**Crystals that contain chlorine compared by minimum optical phonon frequency, effective electron mass and maximum zone-centre phonon frequency without LO shift**

Here 8 crystals that contain chlorine appear with their minimum optical phonon frequency, effective electron mass and maximum zone-centre phonon frequency without LO shift, each computed with PBEsol+D3 using SIESTA.

```
crystal,min. optical phonon at Γ (cm⁻¹),electron mass (mₑ),"max. phonon at Γ, no LO shift (cm⁻¹)"
MgCdCl4 (P2/m),65.6,0.37,326.21
Ca2ZnCl2O2 (I4/mmm),109.0,0.74,629.95
Rb3BrCl2 (P-3m1),49.9,0.40,147.70
Rb4HCl3 (P4/mmm),25.3,0.50,540.62
MgZnCl4 (C2/m),97.7,0.41,343.42
Ca2AsCl (R-3m),106.6,0.42,247.62
NaClO3 (P2_1/m),52.5,2.09,952.33
BaClF (P4/nmm),79.8,0.58,287.37
```

Of all entries, NaClO3 reaches the largest effective electron mass (2.09 mₑ), while MgCdCl4 stays at the smallest (0.37 mₑ). The table shows a tendency for the maximum zone-centre phonon frequency without LO shift to increase with the effective electron mass. Compare Ca2AsCl with MgCdCl4: Ca2AsCl has the larger effective electron mass (0.42 mₑ versus 0.37 mₑ) but the lower maximum zone-centre phonon frequency without LO shift (247.62 cm⁻¹ versus 326.21 cm⁻¹).